### Computed density, formation energy and mean nearest-neighbour distance for a set of crystals of space group P3m1 that contain oxygen

The following table reports calculated density, formation energy and mean nearest-neighbour distance for 12 crystals of space group P3m1 that contain oxygen. The calculations were made with MACE-MPA-0, and MACE was used throughout.

| crystal | density (g/cm³) | formation energy (eV/atom) | mean nearest-neighbour distance (Å) |
|---|---|---|---|
| Y3ScO6 | 5.11 | −3.6037 | 2.2354 |
| La2YAlO6 | 5.73 | −3.1979 | 2.2056 |
| Zr2SiGeO8 | 2.31 | −2.6769 | 1.7867 |
| Sr3ZrRuSnO9 | 5.78 | −2.5265 | 2.1801 |
| LiGaO2 | 4.03 | −1.9888 | 1.8550 |
| LiGaInCuO4 | 5.17 | −1.5642 | 1.9003 |
| MgZn2HgO4 | 6.38 | −1.5156 | 2.0317 |
| GeSn3O8 | 2.79 | −1.4238 | 1.8539 |
| HfHgCO | 10.10 | −0.6398 | 2.0624 |
| CdCu5O6 | 5.89 | −0.6251 | 1.9816 |
| ZrHgCO | 7.71 | −0.5571 | 2.0696 |
| TiHgCO | 7.59 | −0.5094 | 1.9542 |

In general, a higher density is accompanied by a higher formation energy, though the relation is not strict. The tendency does not hold for La2YAlO6 and GeSn3O8. With a density of 5.73 g/cm³, La2YAlO6 lies above GeSn3O8 at 2.79 g/cm³, yet the formation energy of La2YAlO6 is lower, with −3.1979 eV/atom against −1.4238 eV/atom.

The present calculations say nothing about whether each of these crystals can be made, and a number of them remain hypothetical.